### Effective hole mass, Young's modulus and minimum direct gap in crystals that contain strontium

The following table gives effective hole mass, Young's modulus and minimum direct gap for 13 crystals that contain strontium. Each value is a calculated one. The method is PBE, and the program is the unnamed code.

| crystal | hole mass (mₑ) | Young's modulus (GPa) | minimum direct gap (eV) |
|---|---|---|---|
| BaSrHf2O6 (Cmmm) | 1.30 | 235 | 3.78 |
| SrCaZr2O6 (Cmmm) | 1.29 | 222 | 3.36 |
| Sr2SiN2Cl2 (C2/m) | 2.07 | 41 | 3.10 |
| Sr4AlSbO8 (C2/m) | 2.68 | 171 | 2.80 |
| SrHfAl2O6 (P4/mmm) | 0.84 | 319 | 2.79 |
| Sr4NbAlO8 (C2/m) | 3.05 | 179 | 2.63 |
| Sr2HfPbO6 (Fm-3m) | 1.30 | 173 | 2.32 |
| SrAg4PbO4 (C2) | 1.40 | 30 | 1.98 |
| SrCeO3 (P3m1) | 3.07 | 71 | 1.94 |
| SrZrAg2Se4 (Cmm2) | 0.55 | 30 | 1.18 |
| Sr2YInTe5 (Cmc2_1) | 0.37 | 40 | 0.87 |
| SrHgPCl (Pmm2) | 1.06 | 28 | 0.82 |
| Sr6GaN5 (P6_3/mcm) | 2.34 | 72 | 0.31 |

SrHfAl2O6 has the highest Young's modulus in the table, 319 GPa. SrHgPCl has the lowest, 28 GPa. There is a trend between the Young's modulus and the minimum direct gap. Crystals with a higher Young's modulus mostly show a larger minimum direct gap. An exception is Sr6GaN5. Its Young's modulus of 72 GPa is higher than the 30 GPa of SrAg4PbO4. Its minimum direct gap of 0.31 eV is smaller than the 1.98 eV of SrAg4PbO4. Sr2HfPbO6 likewise goes against the tendency when set beside Sr2SiN2Cl2. Its Young's modulus of 173 GPa exceeds the 41 GPa of Sr2SiN2Cl2. However, the minimum direct gap of Sr2HfPbO6 is smaller: 2.32 eV, against 3.10 eV for Sr2SiN2Cl2. Crystals that contain hafnium number 3. On average their Young's modulus is 242 GPa, against 88 GPa for the others.